### Computed elastic constant C12, Young's modulus, maximum zone-centre phonon frequency without LO shift and minimum direct gap across crystals that contain magnesium

The calculations used PBEsol in GPAW and cover 11 crystals that contain magnesium. For each, the table gives the elastic constant C12, Young's modulus, maximum zone-centre phonon frequency without LO shift and minimum direct gap.

| crystal | structure | C12 (GPa) | Young's modulus (GPa) | max. phonon at Γ, no LO shift (cm⁻¹) | minimum direct gap (eV) |
|---|---|---|---|---|---|
| MgSiO3 | R3c | 165.74 | 373 | 847.95 | 5.53 |
| Mg2ZnCdO4 | P3m1 | 92.86 | 95 | 619.20 | 0.92 |
| MgCd2AsP | P3m1 | 54.07 | 64 | 216.66 | 0.17 |
| MgZn4S5 | I-4 | 53.82 | 79 | 360.51 | 2.31 |
| Mg3Zn3Se2S4 | P3m1 | 50.48 | 59 | 397.48 | 1.70 |
| Mg3Ag2Se4 | P-43m | 43.72 | 35 | 279.59 | 0.69 |
| MgZn2Se3 | P3m1 | 42.26 | 59 | 309.63 | 1.46 |
| MgHgS2 | P-4m2 | 38.99 | 45 | 346.94 | 1.12 |
| Mg2HgSe2S | I-4m2 | 35.29 | 41 | 318.67 | 1.08 |
| MgBeHg2Te4 | P3m1 | 33.32 | 40 | 450.51 | 0.32 |
| K2MgH2F2 | I4/mmm | 19.66 | 53 | 1060.19 | 4.67 |

Across the table, the Young's modulus spans from 35 GPa for Mg3Ag2Se4 up to 373 GPa for MgSiO3. On the whole, the Young's modulus and the elastic constant C12 rise together, with a higher Young's modulus mostly matching a higher elastic constant C12. The tendency does not hold for K2MgH2F2 and Mg3Ag2Se4. Although K2MgH2F2 has a higher Young's modulus, 53 GPa compared with 35 GPa, its elastic constant C12 of 19.66 GPa is lower than the 43.72 GPa of Mg3Ag2Se4.

Not all crystals considered here are necessarily possible to make. Some exist only on paper, and calculations of this kind do not decide the question.